The distance to the site's neighbours, change in volume per atom and substitution energy of 8 iodine-doped crystals were computed in UPET 0.3.1 at the PET-MAD-S 1.6 level and are listed here.

```
crystal      crystal structure                     defect  mean distance to neighbours (Å)  change in volume (%)  substitution energy (eV)
Zn2TeSe                     P2  I-doped, cell of 24 atoms                            2.989                  1.07                     0.190
CdHgTeS                    R3m  I-doped, cell of 28 atoms                            3.184                  3.58                    -0.341
Se                       Pm-3m  I-doped, cell of 64 atoms                            3.074                  1.79                     0.391
Ga2Se3                      Cc  I-doped, cell of 50 atoms                            2.800                  1.65                     0.728
ZnCdSeS                   P3m1  I-doped, cell of 36 atoms                            2.916                  3.09                     0.725
Cu3SbSe4                 I-42m  I-doped, cell of 32 atoms                            2.798                  1.79                     0.287
Cd7HgTe2Se6               Amm2  I-doped, cell of 32 atoms                            3.044                  2.09                     0.346
K3BaSe2Cl               P4/mmm  I-doped, cell of 28 atoms                            3.432                  2.10                     1.074
```

Of all entries, I-doped K3BaSe2Cl reaches the highest substitution energy (1.074 eV) and I-doped CdHgTeS the lowest (-0.341 eV). Sorting by the substitution energy leaves the distance to the site's neighbours without a clear pattern. A mean substitution energy of 0.065 eV holds for the 3 crystals that contain tellurium. The remaining ones average 0.641 eV.